# Calculated electron mean free path at 300 K, volume per atom and electron–phonon coupling constant, crystals that contain carbon

We calculate electron mean free path at 300 K, volume per atom and electron–phonon coupling constant for 16 crystals that contain carbon with r2SCAN, running the unnamed code, and list the results below.

```
crystal   structure  electron mean free path at 300 K (nm)  volume per atom (Å³)  electron–phonon coupling λ
Ti2CN          Pnnm                                      3                  9.86                        0.93
TaMo2CN2      P-6m2                                      9                 10.39                        0.31
TaAlC2         R-3m                                      8                 10.43                        0.56
TaW2CN2          Cm                                      7                 10.44                        0.51
Nb2W2CN3       P3m1                                      7                 10.55                        0.47
TiTaNbC3       Imm2                                      5                 10.85                        0.65
TiTa3C4        Pmmm                                      5                 10.88                        0.69
ZrTi3C4        Cmmm                                     19                 10.90                        0.22
ZrTi2C3        Immm                                     17                 11.17                        0.25
ZrNb2C3       P-3m1                                      4                 11.80                        0.73
Zr2CN          Pmmn                                     10                 12.58                        0.40
Ta3C2          R-3m                                     10                 12.72                        0.38
V2SnC      P6_3/mmc                                      4                 13.48                        0.49
TiTaAlC       P-6m2                                     10                 14.07                        0.21
Zr3C2         P-3m1                                      6                 15.74                        0.62
Hf2C      CdI2 type                                      6                 16.46                        0.38
```

The electron mean free path at 300 K and the electron–phonon coupling constant tend to move in opposite directions: a longer electron mean free path at 300 K usually comes with a smaller electron–phonon coupling constant. Not every pair follows the pattern. For TaAlC2 and Hf2C, the electron mean free paths at 300 K are 8 nm and 6 nm, so TaAlC2 has the longer electron mean free path at 300 K, yet the electron–phonon coupling constants are 0.56 and 0.38, and the electron–phonon coupling constant of TaAlC2 is the larger one. Likewise, the comparison of Zr3C2 with V2SnC runs against the tendency. Zr3C2 has the longer electron mean free path at 300 K, 6 nm compared with 4 nm, but its electron–phonon coupling constant of 0.62 is larger than the 0.49 we compute for V2SnC. The electron–phonon coupling constant spans from 0.21 for TiTaAlC to 0.93 for Ti2CN.